The mean nearest-neighbour distance, bulk modulus, electron–phonon coupling constant and phonon-limited resistivity at 300 K shown below for 8 crystals of two elements were calculated with PBEsol, with every run done in ABINIT.

\begin{tabular}{lrrrrr}
\hline
crystal & structure & mean nearest-neighbour distance (Å) & bulk modulus (GPa) & electron–phonon coupling λ & resistivity from phonons at 300 K (μΩ cm) \\
\hline
HfOs & CsCl type & 2.792 & 238.60 & 0.1 & 3.7 \\
ScSb & rock salt & 2.903 & 72.38 & 0.1 & 15.0 \\
ZrOs & CsCl type & 2.812 & 225.23 & 0.1 & 4.0 \\
ZrC & rock salt & 2.335 & 236.75 & 0.2 & 16.7 \\
HfC & rock salt & 2.305 & 252.48 & 0.2 & 13.7 \\
LiZn & Fd-3m & 2.622 & 48.60 & 0.4 & 7.2 \\
GaRu & CsCl type & 2.591 & 226.57 & 0.5 & 10.6 \\
TaC & rock salt & 2.221 & 345.41 & 0.7 & 14.3 \\
\hline
\end{tabular}

Of all the crystals in the table, TaC has the highest bulk modulus (345.41 GPa) and LiZn has the lowest bulk modulus (48.60 GPa). Sorting the table by bulk modulus shows the mean nearest-neighbour distance mostly decreasing as the bulk modulus increases. The rule does not hold for every pair. Although HfOs has the higher bulk modulus (238.60 GPa, compared with 226.57 GPa for GaRu), its mean nearest-neighbour distance of 2.792 Å is larger than the 2.591 Å of GaRu. Among the crystals that contain carbon, 3 in number, the mean bulk modulus is 278.21 GPa, against 162.28 GPa among the others.